The table lists the electron affinity, ionisation energy and minimum direct gap of 7 films that contain scandium. All values were calculated with PBEsol in SIESTA.

| crystal | crystal structure | film | electron affinity (eV) | ionisation energy (eV) | minimum direct gap (eV) |
|---|---|---|---|---|---|
| ScN(110) | rock salt | 9.6 Å | 2.69 | 3.01 | 0.702 |
| Sc3AlN4(010) | C2/m | 7.7 Å | 2.66 | 3.19 | 0.541 |
| ScIn3N4(10-10) | – | 12 Å, Sc at the surface | 2.49 | 3.34 | 0.850 |
| ScAlN2(110) | P4/mmm | 8.6 Å | 2.29 | 3.54 | 1.251 |
| Sc2GaN3(110) | I4/mmm | 4.4 Å | 2.43 | 3.68 | 1.252 |
| ScPdSb(110) | half-Heusler | 4.4 Å | 3.30 | 3.88 | 0.679 |
| ScGaN2(11-20) | P3m1 | 8.4 Å | 2.24 | 4.16 | 1.946 |

On the whole, the minimum direct gap is smaller in crystals whose electron affinity is larger. The trend is not without exceptions. One exception is ScN(110) compared with Sc3AlN4(010): ScN(110) has the larger electron affinity of the two (2.69 eV against 2.66 eV), yet its minimum direct gap is larger (0.702 eV against 0.541 eV).